**Results for point defects in crystals that contain zinc: maximum atomic spin moment and maximum gap near the Fermi level**

Listed below are the maximum atomic spin moment and maximum gap near the Fermi level of 12 point defects in crystals that contain zinc, each computed at the LDA level with SIESTA 5.4.2. These calculations were performed on structures previously relaxed with r2SCAN.

| crystal | crystal structure | defect | max. spin moment of an atom (μB) | max. gap near the Fermi level (eV) |
|---|---|---|---|---|
| Cu2ZnSnS4 | I-4 | C-doped, cell of 32 atoms | 0.00 | 0.2 |
| MgZnCdO3 | P2_1/m | Cu-doped, cell of 24 atoms | 0.51 | 0.3 |
| Ba2ZnN2 | I4/mmm | O interstitial, cell of 26 atoms | 0.31 | 0.5 |
| ZnO | wurtzite | Au-doped, cell of 36 atoms | 0.30 | 0.6 |
| Zn2CdS3 | I-4m2 | As-doped, cell of 30 atoms | 0.44 | 1.1 |
| ZnCdC2O6 | R-3 | C vacancy, cell of 39 atoms | 1.15 | 1.8 |
| Zn4Si3GeN8 | P1 | N vacancy (site 2 of 8), cell of 31 atoms | 0.27 | 1.9 |
| Mg4ZnCdO6 | Pm | Mg vacancy (site 2 of 4), cell of 23 atoms | 0.36 | 2.3 |
| ZnI2 | – | Se-doped, sheet, cell of 36 atoms | 0.65 | 2.3 |
| Ti2ZnCdO6 | R3 | Zn vacancy, cell of 39 atoms | 0.13 | 3.1 |
| ZnN6 | C2 | Cl interstitial, cell of 29 atoms | 0.19 | 3.2 |
| Cs2MgZnF6 | Fm-3m | Sb-doped, cell of 40 atoms | 0.58 | 4.7 |

The maximum atomic spin moment and the maximum gap near the Fermi level did not show any consistent trend with respect to each other in this set. Of the crystals in the table, the C vacancy in ZnCdC2O6 had the largest maximum atomic spin moment (1.15 μB) and C-doped Cu2ZnSnS4 the smallest maximum atomic spin moment (0.00 μB).